Films that contain oxygen: calculated electron affinity, ionisation energy and band gap

For 13 films that contain oxygen, the electron affinity, ionisation energy and band gap listed in the table are results of calculations carried out with VASP at the SCAN level. The geometries entering these calculations stem from an earlier relaxation with LDA.

```
crystal        crystal structure                     film  electron affinity (eV)  ionisation energy (eV)  band gap (eV)
YClO(101)                 P4/nmm                    9.9 Å                   1.782                    6.62           4.84
AlGaO3(100)                 C2/m                   11.5 Å                   3.151                    7.08           3.93
ZrO2(100)               P4_2/nmc                   10.7 Å                   1.961                    5.88           3.92
Ta2O5(110)                  Cmmm                   11.0 Å                   3.971                    6.81           2.84
ScInO3(11-20)                R3c                    5.4 Å                   3.511                    6.17           2.66
SnSiO4(010)                 Cmmm                   12.8 Å                   5.451                    7.57           2.12
TaNO(001)                 P2_1/c                   10.1 Å                   5.081                    7.17           2.09
HfGeO4(100)                 Cmmm                   12.9 Å                   6.511                    8.30           1.79
TiSiO4(010)                 Cmmm                   15.6 Å                   6.586                    7.84           1.26
Ag6SeO2(111)                   –   8 Å, Se at the surface                   4.189                    5.38           1.19
Ag2O(111)                      –    8 Å, O at the surface                   4.357                    5.16           0.81
MgCd3O4(110)                   –  14 Å, Mg at the surface                   4.664                    5.36           0.70
CdO(110)                       –  14 Å, Cd at the surface                   5.459                    5.92           0.46
```

The data suggest that the band gap is generally smaller in crystals whose electron affinity is larger. A counterexample is provided by SnSiO4(010), whose electron affinity is larger than that of Ag6SeO2(111) (5.451 eV against 4.189 eV) while its band gap is larger (2.12 eV against 1.19 eV). The comparison of HfGeO4(100) with MgCd3O4(110) also breaks the pattern: with 6.511 eV against 4.664 eV, HfGeO4(100) has the larger electron affinity of the two, while its band gap (1.79 eV) is larger than that of MgCd3O4(110) (0.70 eV). The electron affinity spans the range from 1.782 eV for YClO(101) to 6.586 eV for TiSiO4(010).